# Density and mean nearest-neighbour distance of crystals that contain cobalt

Here we have calculated the density and mean nearest-neighbour distance for 13 crystals that contain cobalt, using SevenNet-l3i5 as the method and SevenNet as the program, and collected the results in a table. The mean atomic mass in the table is not a result of the calculations. It follows directly from the chemical formula.

```
crystal	structure	density (g/cm³)	mean nearest-neighbour distance (Å)	mean atomic mass (u)
MnCo3	Cu3Au type	9.1	2.461	57.9
Mn3Co4Ni	Amm2	9.0	2.439	57.4
Co5Cu3	P-6m2	9.0	2.478	60.7
CoNi2Cu	P2/m	8.9	2.470	60.0
Ga2FeCo	P4/mmm	8.7	2.502	63.6
MnGaCo2	Heusler	8.6	2.476	60.6
TiCo2Sn	Heusler	8.4	2.638	71.1
CeFeCoGe2	I-4m2	8.1	2.510	80.0
ZnCo3C	Pm-3m	8.1	2.024	50.8
TiCo	WC type	6.5	2.488	53.4
CaCo2P2	I4/mmm	5.1	2.390	44.0
Sc12MnCoTe4	P-62m	4.9	2.818	64.7
Na3CoO3	I-43m	2.7	2.032	25.1
```

There is a clear trend between the mean atomic mass and the mean nearest-neighbour distance. On the whole, the crystals with a higher mean atomic mass also show a larger mean nearest-neighbour distance. The comparison of CoNi2Cu with TiCo goes against the trend. Although CoNi2Cu has the higher mean atomic mass of the two, 60.0 u rather than 53.4 u, its mean nearest-neighbour distance is smaller: 2.470 Å against 2.488 Å. Reading down the column, we find that the mean nearest-neighbour distance is largest for Sc12MnCoTe4, at 2.818 Å, and smallest for ZnCo3C, at 2.024 Å.